### Calculated bulk modulus, Debye temperature and formation energy of crystals that contain thallium

The table below lists the bulk modulus, Debye temperature and formation energy of 15 crystals that contain thallium, as calculated with PET-MAD-S 1.6 in UPET 0.3.1.

```
crystal,structure,bulk modulus (GPa),elastic Debye temperature (K),formation energy (eV/atom)
VTlC2,R3m,121.82,287.79,0.89
Tl2CS,R-3m,82.57,228.61,0.84
Mg10InTl,C2,40.33,270.93,-0.04
GaInTlSb3,Imm2,43.28,188.59,-0.12
GaTlAsP,Pmm2,60.64,251.87,-0.15
Lu2ScTl9,P-3m1,51.02,109.76,-0.18
AlGa3TlP5,R3m,74.04,359.78,-0.40
Tl3AsSeS2,Cm,17.73,109.51,-0.41
Tl2SnAs2S6,P-3,30.01,191.02,-0.42
Li3TlTe2Se,P4/mmm,29.82,194.78,-0.68
TlPbI3,Pnma,15.73,101.45,-0.92
Tl2BrCl,R-3m,19.56,96.51,-1.14
KLi3Tl2I3Br3,Cm,19.95,135.35,-1.45
CsTlF2,P4/mmm,30.17,156.94,-2.34
KTiTlF6,P3m1,35.36,233.55,-3.30
```

On the whole, a higher Debye temperature is accompanied by a higher bulk modulus, though some exceptions occur. If Li3TlTe2Se is compared with Lu2ScTl9, the tendency is seen to be reversed. The Debye temperature of Li3TlTe2Se (194.78 K) is higher than that of Lu2ScTl9 (109.76 K), whereas its bulk modulus (29.82 GPa) is lower than that of Lu2ScTl9 (51.02 GPa).

A further exception is given by Mg10InTl and Tl2CS: Mg10InTl has the higher Debye temperature (270.93 K against 228.61 K), yet its bulk modulus of 40.33 GPa is lower than the 82.57 GPa found for Tl2CS. A mean Debye temperature of 266.75 K is obtained for the 3 crystals that contain gallium, and one of 176.35 K for the rest.